# Table of crystals of space group R-3m with their density and volume per atom

The following table collects calculated density and volume per atom for 9 crystals of space group R-3m. We obtain them with PBEsol in SIESTA 5.4.2. The mean atomic mass in the table follows from the formula rather than from the calculations.

| crystal | density (g/cm³) | mean atomic mass (u) | volume per atom (Å³) |
|---|---|---|---|
| TiVN2 | 5.9 | 31.71 | 8.9 |
| Nb4MoN5 | 8.5 | 53.76 | 10.5 |
| ZnCu3 | 9.1 | 64.00 | 11.7 |
| NiRh | 11.0 | 80.80 | 12.2 |
| HgCN2 | 7.1 | 60.15 | 14.0 |
| Ag2HCl | 7.1 | 63.05 | 14.7 |
| AuPt4 | 21.0 | 195.46 | 15.4 |
| NaSbSe2 | 4.9 | 75.67 | 25.7 |
| Bi | 10.0 | 208.98 | 34.8 |

The mean atomic mass and the volume per atom tend to rise together: a higher mean atomic mass usually comes with a larger volume per atom. The tendency does not hold for ZnCu3 and HgCN2. Although ZnCu3 has a higher mean atomic mass (64.00 u against 60.15 u), its volume per atom is smaller than that of HgCN2 (11.7 Å³ against 14.0 Å³).